## Tungsten-doped crystals and their calculated change in volume per atom, substitution energy and distance to the site's neighbours

The table lists the change in volume per atom, substitution energy and distance to the site's neighbours of 8 tungsten-doped crystals. All values were calculated with PET-OMat-S+D3(BJ) in UPET 0.3.1.

\begin{tabular}{lrrrrr}
\hline
crystal & crystal structure & defect & change in volume (\%) & substitution energy (eV) & mean distance to neighbours (Å) \\
\hline
CdTe & zinc blende & W-doped, cell of 32 atoms & -0.63 & 4.20 & 2.677 \\
GaSe & P-6m2 & W-doped, cell of 32 atoms & -0.12 & 3.75 & 2.446 \\
Zr4Ru2N & Fd-3m & W-doped, cell of 28 atoms & -0.94 & 0.64 & 2.593 \\
MoSe2 & P6\_3/mmc & W-doped, cell of 24 atoms & 0.12 & 0.39 & 2.528 \\
Mo4Se7S & P3m1 & W-doped, cell of 36 atoms & 0.06 & 0.39 & 2.527 \\
Mo4Se3S5 & P3m1 & W-doped, cell of 36 atoms & 0.10 & 0.29 & 2.462 \\
Mo2SeS3 & C2/m & W-doped, cell of 24 atoms & 0.17 & 0.25 & 2.440 \\
MoS2 & P6\_3/mmc & W-doped, +1.5\% biaxial strain in the (0001) plane, cell of 24 atoms & 0.08 & 0.18 & 2.409 \\
\hline
\end{tabular}

Among these crystals, the change in volume per atom is largest for W-doped Mo2SeS3 (0.17 %). It is smallest for W-doped Zr4Ru2N (−0.94 %). The table shows a tendency. The substitution energy mostly falls as the change in volume per atom grows. Compare W-doped MoSe2 with W-doped MoS2. The change in volume per atom is larger for W-doped MoSe2 (0.12 % against 0.08 %). The substitution energy is higher for W-doped MoSe2 (0.39 eV against 0.18 eV). This runs against the tendency. The mean change in volume per atom is 0.11 % for the 5 crystals that contain molybdenum. It is −0.56 % for all other crystals.